## Mean nearest-neighbour distance and density of crystals of space group R3m that contain oxygen

Values of mean nearest-neighbour distance and density for 12 crystals of space group R3m that contain oxygen are given below. They were computed with UPET using PET-OMat-S.

| crystal | mean nearest-neighbour distance (Å) | density (g/cm³) |
|---|---|---|
| Fe3PO7 | 1.7583 | 3.860 |
| CsClO3 | 1.8707 | 3.350 |
| Ba3AsPO8 | 1.8832 | 5.163 |
| VTlO3 | 1.9341 | 7.215 |
| ScZnAlO4 | 1.9471 | 4.288 |
| Ga2NiO4 | 1.9604 | 5.837 |
| MgAlInO4 | 1.9610 | 4.734 |
| LuCoNiO4 | 1.9750 | 7.056 |
| ScZnGaO4 | 1.9917 | 4.947 |
| BiFeO3 | 2.0097 | 7.694 |
| ScZnInO4 | 2.0547 | 5.244 |
| TiSnPb2O6 | 2.0885 | 8.309 |

- In most cases, the larger the mean nearest-neighbour distance, the higher the density.
- The tendency does not hold for ScZnGaO4 compared with VTlO3. Although ScZnGaO4 has the larger mean nearest-neighbour distance (1.9917 Å, against 1.9341 Å for VTlO3), its density of 4.947 g/cm³ is lower than the 7.215 g/cm³ of VTlO3.
- Density ranges from 3.350 g/cm³ for CsClO3 to 8.309 g/cm³ for TiSnPb2O6.
- For ScZnAlO4 4.288 g/cm³, ScZnGaO4 4.947 g/cm³, ScZnInO4 5.244 g/cm³, where only one element changes down its group, each step raises density.